The following table gives the electron affinity, minimum direct gap and ionisation energy for 15 films with (11-20) faces. Every entry is the result of an MS2 calculation performed with VASP. The geometries come from an earlier relaxation with r2SCAN.

```
crystal           crystal structure             film  electron affinity (eV)  minimum direct gap (eV)  ionisation energy (eV)
Pb2SeS(11-20)                  R-3m            8.6 Å                    3.34                     1.47                    4.71
Si2GeSn(11-20)                  R3m  8.3 Å, H-capped                    3.30                     1.56                    4.86
Al3Ga2Sb5(11-20)                R3m            8.7 Å                    4.07                     1.34                    4.95
CdPbTeSe(11-20)                 R3m            8.5 Å                    3.82                     1.63                    4.99
AlBPN(11-20)                   P3m1           11.1 Å                    3.25                     1.92                    5.14
Al2InBP4(11-20)                P3m1            9.4 Å                    3.87                     1.31                    5.17
MgPbSeS(11-20)                P-6m2            9.9 Å                    4.00                     1.23                    5.24
SiSn(11-20)                wurtzite  6.3 Å, H-capped                    2.96                     2.67                    5.32
AlInAs2(11-20)                 P3m1            4.1 Å                    3.62                     2.19                    5.68
MgZnTe2(11-20)                  R3m            8.8 Å                    3.26                     2.44                    5.70
CdHgSeS(11-20)                  R3m            8.5 Å                    4.52                     1.25                    5.78
MgCdSeS(11-20)                 P3m1           10.4 Å                    3.68                     2.36                    6.04
Cd2SeS(11-20)                  P3m1            6.3 Å                    3.92                     2.17                    6.09
KBrO3(11-20)                    R3m           11.9 Å                    2.28                     4.41                    6.69
CsAsF6(11-20)                   R-3           11.1 Å                    3.26                     6.23                    9.47
```

The electron affinity ranges from 2.28 eV for KBrO3(11-20) to 4.52 eV for CdHgSeS(11-20). I find that electron affinity and minimum direct gap tend to move in opposite directions: where the electron affinity is larger, the minimum direct gap is usually smaller. A counterexample: Cd2SeS(11-20) (electron affinity 3.92 eV, minimum direct gap 2.17 eV) and Pb2SeS(11-20) (electron affinity 3.34 eV, minimum direct gap 1.47 eV). The electron affinity of Cd2SeS(11-20) is larger, yet its minimum direct gap is larger. Likewise, MgCdSeS(11-20) has a larger electron affinity than Si2GeSn(11-20), at 3.68 eV against 3.30 eV, while its minimum direct gap of 2.36 eV is nonetheless larger than the value of 1.56 eV for Si2GeSn(11-20). The electron affinity hardly distinguishes AlBPN(11-20) from CsAsF6(11-20), being 3.25 eV and 3.26 eV respectively. Their minimum direct gap does: 1.92 eV for AlBPN(11-20), 6.23 eV for CsAsF6(11-20).